**Oxygen interstitials: defect formation energy and maximum shift of a host atom**

For 11 oxygen interstitials, the defect formation energy and maximum shift of a host atom were computed at the SevenNet-l3i5 level in SevenNet and are listed here.

```
crystal      crystal structure                            defect  defect formation energy (eV)  max. shift of a host atom (Å)
HfGeO4                  I4_1/a  O interstitial, cell of 25 atoms                         2.325                           0.61
ScGa2InO6                   R3  O interstitial, cell of 41 atoms                         1.994                           0.61
Li2TaNbO6                   R3  O interstitial, cell of 41 atoms                         1.919                           0.71
LaYH6O6                    P-6  O interstitial, cell of 29 atoms                         0.609                           1.02
Cs4TiGeCl12               R-3m  O interstitial, cell of 37 atoms                         0.441                           1.10
Bi                        R-3m  O interstitial, cell of 33 atoms                        -0.807                           0.63
SiGe7                     Cmm2  O interstitial, cell of 33 atoms                        -1.735                           0.42
GaAlP2                     R3m  O interstitial, cell of 29 atoms                        -1.740                           0.51
SiGeSn                    P3m1  O interstitial, cell of 25 atoms                        -1.812                           0.56
Si7C                      Amm2  O interstitial, cell of 33 atoms                        -3.025                           0.53
CaAl2              cubic Laves  O interstitial, cell of 25 atoms                        -3.669                           0.19
```

The defect formation energy was highest for the O interstitial in HfGeO4 (2.325 eV) and lowest for the O interstitial in CaAl2 (-3.669 eV). On the whole, the defect formation energy tended to be higher where the maximum shift of a host atom was larger. The trend did not hold for the O interstitial in Cs4TiGeCl12 and the O interstitial in HfGeO4: the O interstitial in Cs4TiGeCl12 had the larger maximum shift of a host atom (1.10 Å, against 0.61 Å for the O interstitial in HfGeO4), but its defect formation energy, 0.441 eV, was lower than that of the O interstitial in HfGeO4, 2.325 eV. The mean defect formation energy was 1.712 eV among the 4 crystals that contain oxygen and -1.764 eV among the rest.

The defects were neutral, and their energies are for atoms exchanged with the pure elements.